Here we summarize vdW-DF-C09 calculations in SIESTA of the density, formation energy and volume per atom for 12 crystals of space group P6_3/mmc.

| crystal | density (g/cm³) | formation energy (eV/atom) | volume per atom (Å³) |
|---|---|---|---|
| ZnAg3 | 10.181 | -0.0555 | 15.9 |
| LaGaAu | 9.815 | -0.7572 | 22.9 |
| BaTl2 | 9.102 | -0.4921 | 33.2 |
| MoTe2 | 7.671 | -0.1984 | 25.3 |
| MoSe2 | 6.973 | -0.7148 | 20.2 |
| SrGaSn | 5.493 | -0.6729 | 27.8 |
| LiInO2 | 4.596 | -1.7707 | 13.9 |
| SrGa2P2 | 4.302 | -0.7222 | 22.3 |
| LiGaO2 | 4.069 | -1.9541 | 11.1 |
| CaGa2P2 | 3.834 | -0.7217 | 20.9 |
| LiScO2 | 2.788 | -3.0997 | 12.5 |
| LiAlO2 | 2.736 | -2.6915 | 10.0 |

There is a tendency for the formation energy and the density to rise together, so a higher formation energy usually comes with a higher density. Compare SrGaSn and LaGaAu. The formation energy is higher for SrGaSn (-0.6729 eV/atom against -0.7572 eV/atom), but the density of SrGaSn is lower (5.493 g/cm³ against 9.815 g/cm³), contrary to the trend. Of all the crystals listed, ZnAg3 has the highest formation energy (-0.0555 eV/atom) and LiScO2 the lowest (-3.0997 eV/atom).